Values of volumes per atom were calculated for 16 crystals of space group Imm2 that contain germanium using r2SCAN in VASP and are tabulated here. The column for mean atomic mass is derived from the formula of each crystal and involves no calculation.

```
crystal      mean atomic mass (u)  volume per atom (Å³)
Ge2N2O                      37.85                14.018
Si2GeSnC2                   45.26                14.812
Cu2GeS3                     49.32                18.291
Li2GeSe3                    53.90                23.518
Si2Ge2SnC                   55.36                19.076
Cu2GeSe3                    72.77                21.580
SiGeSn                      73.14                25.363
Li2GeTe3                    78.22                30.335
Zr3Ge4Sn2C                  81.36                25.740
W4Si7Ge                     83.72                13.634
Ge2Sn                       87.99                26.712
SiGe2Sn3                    88.25                28.258
Sc2GeTe3Se                  89.19                28.026
GeSb2Te2S2                  90.78                28.758
Cu2GeTe3                    97.09                26.823
GeBi2Te2Se2                129.10                31.828
```

The largest and smallest values of volume per atom are found for GeBi2Te2Se2 (31.828 Å³) and W4Si7Ge (13.634 Å³) respectively. The mean atomic mass mostly increases along with the volume per atom, with some exceptions.

The tendency does not hold for Li2GeSe3 and W4Si7Ge. Although Li2GeSe3 has a larger volume per atom (23.518 Å³ against 13.634 Å³), its mean atomic mass is lower (53.90 u against 83.72 u). A mean volume per atom of 29.154 Å³ is found for the 5 crystals that contain tellurium. The other crystals average 21.000 Å³. The volume per atom increases monotonically along the group series Cu2GeS3 18.291 Å³, Cu2GeSe3 21.580 Å³, Cu2GeTe3 26.823 Å³.